### Calculated transverse speed of sound, longitudinal speed of sound and density of crystals that contain arsenic

The following 12 crystals that contain arsenic are listed with their transverse speed of sound, longitudinal speed of sound and density, as calculated with PET-OMat-S in the program UPET 0.3.1.

```json
[
  {"crystal": "Ta3As5", "structure": "Pmmm", "transverse speed of sound (km/s)": 2.173, "longitudinal speed of sound (km/s)": 4.33, "density (g/cm³)": 11.07},
  {"crystal": "InAs", "structure": "rock salt", "transverse speed of sound (km/s)": 1.646, "longitudinal speed of sound (km/s)": 3.65, "density (g/cm³)": 6.63},
  {"crystal": "Ga2In2As3N", "structure": "Pm", "transverse speed of sound (km/s)": 2.388, "longitudinal speed of sound (km/s)": 4.32, "density (g/cm³)": 5.51},
  {"crystal": "AlGa2InSb3As", "structure": "Cm", "transverse speed of sound (km/s)": 2.264, "longitudinal speed of sound (km/s)": 4.00, "density (g/cm³)": 5.01},
  {"crystal": "AlGaIn2SbAs3", "structure": "Pmm2", "transverse speed of sound (km/s)": 2.385, "longitudinal speed of sound (km/s)": 4.22, "density (g/cm³)": 4.98},
  {"crystal": "ZnSnAsP", "structure": "Cc", "transverse speed of sound (km/s)": 2.616, "longitudinal speed of sound (km/s)": 4.58, "density (g/cm³)": 4.87},
  {"crystal": "Ga4In2As3P3", "structure": "P3m1", "transverse speed of sound (km/s)": 2.676, "longitudinal speed of sound (km/s)": 4.71, "density (g/cm³)": 4.73},
  {"crystal": "NaMnAs", "structure": "P4/nmm", "transverse speed of sound (km/s)": 2.455, "longitudinal speed of sound (km/s)": 4.08, "density (g/cm³)": 4.54},
  {"crystal": "AlGa2As2P", "structure": "Imm2", "transverse speed of sound (km/s)": 3.123, "longitudinal speed of sound (km/s)": 5.37, "density (g/cm³)": 4.23},
  {"crystal": "Al5SbAs3P", "structure": "R3m", "transverse speed of sound (km/s)": 3.253, "longitudinal speed of sound (km/s)": 5.70, "density (g/cm³)": 3.51},
  {"crystal": "SrCaAsCl", "structure": "Pmmm", "transverse speed of sound (km/s)": 2.670, "longitudinal speed of sound (km/s)": 4.47, "density (g/cm³)": 3.41},
  {"crystal": "Al7As3P4", "structure": "R3m", "transverse speed of sound (km/s)": 3.861, "longitudinal speed of sound (km/s)": 6.76, "density (g/cm³)": 2.90}
]
```

On the whole, the crystals whose transverse speed of sound is higher are those whose density is lower. One counterexample is AlGa2As2P, whose transverse speed of sound of 3.123 km/s is higher than that of SrCaAsCl (2.670 km/s), although its density, 4.23 g/cm³, is higher than the 3.41 g/cm³ of SrCaAsCl. The density ranges from 2.90 g/cm³ for Al7As3P4 to 11.07 g/cm³ for Ta3As5.